For this part of the work we calculated the volume per atom and density of 16 crystals that contain titanium, using PBE as implemented in VASP, and the results are collected in the table below. We list the mean atomic mass only for reference, since it follows from the chemical formula and not from the calculations.

<table>
<tr><th>crystal</th><th>volume per atom (Å³)</th><th>density (g/cm³)</th><th>mean atomic mass (u)</th></tr>
<tr><td>La2Ti3ZnO10 (I-4m2)</td><td>12.63</td><td>5.3</td><td>40.4</td></tr>
<tr><td>TiMnHg2O6 (P4/mmm)</td><td>11.52</td><td>8.6</td><td>60.0</td></tr>
<tr><td>TiV2W3N6 (Imm2)</td><td>9.66</td><td>11.2</td><td>65.4</td></tr>
<tr><td>Ti3Ta2Nb2N7 (R3m)</td><td>10.30</td><td>9.1</td><td>56.4</td></tr>
<tr><td>Ti3GeO8 (P4/mmm)</td><td>9.42</td><td>5.1</td><td>28.7</td></tr>
<tr><td>ZrTiSi2O8 (P321)</td><td>19.84</td><td>2.3</td><td>26.9</td></tr>
<tr><td>Sc2TiFeO6 (Amm2)</td><td>16.77</td><td>2.9</td><td>29.0</td></tr>
<tr><td>TiNbAl6 (P4/mmm)</td><td>15.96</td><td>3.9</td><td>37.8</td></tr>
<tr><td>TiSi2O6 (C2)</td><td>15.38</td><td>2.4</td><td>22.2</td></tr>
<tr><td>TiSnPb2O6 (P4/mmm)</td><td>13.29</td><td>8.5</td><td>67.7</td></tr>
<tr><td>Ti3Rh5 (Pbam)</td><td>14.62</td><td>9.3</td><td>82.3</td></tr>
<tr><td>Sr2HfTiO6 (P4/mmm)</td><td>13.26</td><td>6.2</td><td>49.8</td></tr>
<tr><td>TiSnS4 (P-4m2)</td><td>20.88</td><td>3.9</td><td>49.1</td></tr>
<tr><td>ZrHfTi3N5 (Imm2)</td><td>10.60</td><td>7.6</td><td>48.3</td></tr>
<tr><td>TiNbMo2O8 (Cmm2)</td><td>11.29</td><td>5.6</td><td>38.4</td></tr>
<tr><td>TiTaN2 (P4/mmm)</td><td>10.25</td><td>10.4</td><td>64.2</td></tr>
</table>

Among these crystals, TiSnS4 has the largest volume per atom, at 20.88 Å³, while Ti3GeO8 has the smallest, at 9.42 Å³. Looking across the table, the density and the volume per atom mostly move in opposite directions, so that a higher density usually comes with a smaller volume per atom.

This tendency does not hold everywhere. Ti3Rh5 has a higher density than Ti3GeO8 (9.3 g/cm³ against 5.1 g/cm³), yet its volume per atom of 14.62 Å³ is larger than the 9.42 Å³ of Ti3GeO8. The comparison between Ti3Rh5 and Ti3GeO8 is decided by atomic mass. The atoms of Ti3Rh5 occupy more volume, but with a mean mass of 82.3 u against 28.7 u they are heavy enough that Ti3Rh5 ends up the denser crystal, since density is the mean atomic mass divided by the volume per atom. On average, the volume per atom is 10.20 Å³ among the 4 crystals that contain nitrogen, compared with 14.57 Å³ among the rest of the table.

Since PBE typically overestimates volumes slightly, the densities it gives are slightly lower than measured.